Point defects in crystals that contain aluminium, calculated distance to the site's neighbours and maximum gap near the Fermi level

Listed below are 12 point defects in crystals that contain aluminium together with their distance to the site's neighbours and maximum gap near the Fermi level. All values were calculated with PBE using GPAW.

| crystal | crystal structure | defect | mean distance to neighbours (Å) | max. gap near the Fermi level (eV) |
|---|---|---|---|---|
| Al2CS | R3m | P-doped, cell of 28 atoms | 2.3378 | 1.118 |
| Al4Ga3As7 | R3m | Mg-doped, cell of 42 atoms | 2.5781 | 0.652 |
| Al3BiO6 | R3 | Ge-doped, cell of 40 atoms | 2.2024 | 1.585 |
| GaAlAs2 | R3m | Sn-doped, cell of 28 atoms | 2.6244 | 0.333 |
| AlInAs2 | P-4m2 | 6.25% Si | 2.5176 | 0.480 |
| AlBAs2 | P-4m2 | 6.25% Si | 2.4316 | 0.567 |
| Ga3AlAs4 | Amm2 | 12.5% Si | 2.4343 | 0.344 |
| Al2InN3 | Cmc2_1 | 8.33% O | 2.0290 | 1.304 |
| GaAlP2 | Pmn2_1 | 12.5% Cd, +1.5% biaxial strain in the (001) plane | 2.5262 | 1.568 |
| Al2TeSe | – | As-doped, sheet, cell of 36 atoms | 2.4214 | 1.179 |
| Al4Te2SeS | Pm | 25% Sn, +0.5% biaxial strain in the (100) plane | 2.7814 | 0.263 |
| AlInAsP | P3m1 | Si-doped, cell of 36 atoms | 2.5124 | 0.557 |

For Al4Te2SeS with 25% Sn, a distance to the site's neighbours of 2.7814 Å is calculated, which is the largest in the table. The smallest distance to the site's neighbours is that of Al2InN3 with 8.33% O, 2.0290 Å. A tendency can be seen for the distance to the site's neighbours to be smaller in crystals whose maximum gap near the Fermi level is larger.

An exception is found for Mg-doped Al4Ga3As7 and Ga3AlAs4 with 12.5% Si: the maximum gap near the Fermi level of Mg-doped Al4Ga3As7 is larger (0.652 eV against 0.344 eV), yet its distance to the site's neighbours is larger (2.5781 Å against 2.4343 Å). For GaAlP2 with 12.5% Cd and AlBAs2 with 6.25% Si, too, the tendency does not hold. The maximum gap near the Fermi level of GaAlP2 with 12.5% Cd is larger (1.568 eV against 0.567 eV), but a distance to the site's neighbours of 2.5262 Å is calculated for GaAlP2 with 12.5% Cd, which is larger than the 2.4316 Å obtained for AlBAs2 with 6.25% Si.